Calculated distance to the site's neighbours, change in volume per atom and maximum gap near the Fermi level for point defects in crystals that contain silicon

Each row is one of 6 point defects in crystals that contain silicon. The columns give distance to the site's neighbours, change in volume per atom and maximum gap near the Fermi level. Every value was calculated with WC, using SIESTA 5.4.2.

| crystal | crystal structure | defect | mean distance to neighbours (Å) | change in volume (%) | max. gap near the Fermi level (eV) |
|---|---|---|---|---|---|
| La3Si2N3O4 | Immm | 12.5% F | 2.6366 | 1.5 | 0.93 |
| SiGe | Amm2 | 6.25% Sb, +1.5% biaxial strain in the (10-10) plane | 2.6298 | 0.9 | 0.21 |
| HfTi2SiO8 | Pm | 6.25% F | 2.1771 | 1.4 | 1.91 |
| Si3N4 | P6_3/m | 6.25% C | 1.8111 | 1.4 | 2.84 |
| SiC | P6_3mc | 6.25% B | 1.7656 | -2.0 | 1.98 |
| SiO2 | C2 | Al-doped, cell of 24 atoms | 1.7619 | 0.9 | 5.99 |

At the top of the maximum gap near the Fermi level range is Al-doped SiO2, with 5.99 eV. At the bottom is SiGe with 6.25% Sb, with 0.21 eV. The trend is negative. A larger distance to the site's neighbours usually comes with a smaller maximum gap near the Fermi level.

La3Si2N3O4 with 12.5% F goes against this trend. Its distance to the site's neighbours is larger than that of SiGe with 6.25% Sb, 2.6366 Å against 2.6298 Å. Yet its maximum gap near the Fermi level is larger, 0.93 eV against 0.21 eV. By distance to the site's neighbours, SiC with 6.25% B and Al-doped SiO2 are almost equal, at 1.7656 Å and 1.7619 Å. By maximum gap near the Fermi level, they are not, at 1.98 eV and 5.99 eV.